## Films with (110) faces compared by electron affinity, ionisation energy and band gap

For 8 films with (110) faces we computed the electron affinity, ionisation energy and band gap at the rev-vdW-DF2 level in VASP. The results are given in the following table. All calculations start from structures relaxed with PBEsol.

| crystal | crystal structure | film | electron affinity (eV) | ionisation energy (eV) | band gap (eV) |
|---|---|---|---|---|---|
| Si(110) | diamond | 9.6 Å, H-capped | 3.8 | 4.89 | 1.1 |
| YAl2N3(110) | Cmc2_1 | 10.0 Å | 2.2 | 4.01 | 1.8 |
| KH(110) | rock salt | 15.9 Å | 1.3 | 3.58 | 2.2 |
| ZnSnP2(110) | I-42d | 8.0 Å | 4.7 | 5.31 | 0.6 |
| GaP(110) | – | 10 Å, P at the surface | 4.6 | 5.47 | 0.9 |
| Pb2TeS(110) | P4/mmm | 12.6 Å | 4.1 | 4.62 | 0.5 |
| ZnSe(110) | zinc blende | 13.9 Å | 4.2 | 5.79 | 1.6 |
| GaAs(110) | zinc blende | 8.0 Å | 4.2 | 5.10 | 0.9 |

Looking at the band gap, KH(110) comes out on top with 2.2 eV, and Pb2TeS(110) comes last with 0.5 eV. The band gap and the electron affinity mostly move in opposite directions here. A crystal with a larger band gap usually has a smaller electron affinity. For GaP(110) against Pb2TeS(110) it works the other way: the larger band gap belongs to GaP(110) (0.9 eV against 0.5 eV), but the electron affinity of GaP(110) is larger (4.6 eV against 4.1 eV).